**Crystals that contain selenium: net spin moment per atom and mean nearest-neighbour distance**

The net spin moment per atom and mean nearest-neighbour distance given here for 13 crystals that contain selenium are computed values. They come from rev-vdW-DF2 calculations carried out with VASP. These calculations say nothing about whether all the crystals can be made. A few of them exist only on paper.

| crystal | structure | net moment per atom (μB) | mean nearest-neighbour distance (Å) |
|---|---|---|---|
| TaCrSe4 | Pmn2_1 | 0.45 | 2.52 |
| MnCuTeSe | Pmm2 | 0.01 | 2.49 |
| AgMoP2Se6 | C2 | 0.30 | 2.34 |
| ScMnSe3 | C2/m | 0.00 | 2.50 |
| Mn2P2Se3S3 | R3 | 0.00 | 2.22 |
| NiGeP2Se6 | C2 | 0.19 | 2.33 |
| PtReSe4 | P3m1 | 0.15 | 2.53 |
| VSn2SeS5 | P3m1 | 0.11 | 2.53 |
| ReSnSe4 | P-3m1 | 0.15 | 2.63 |
| Fe2TeSe | P4mm | 0.87 | 2.43 |
| VPt2Te3Se3 | P3m1 | 0.17 | 2.61 |
| VMoTeSe2S | P3m1 | 0.14 | 2.51 |
| PdReSe2S2 | P3m1 | 0.15 | 2.44 |

Of the crystals listed, 3 contain manganese. These have a mean net spin moment per atom of 0.00 μB, compared with 0.27 μB for the remainder. The data give no sign of a systematic connection between net spin moment per atom and mean nearest-neighbour distance.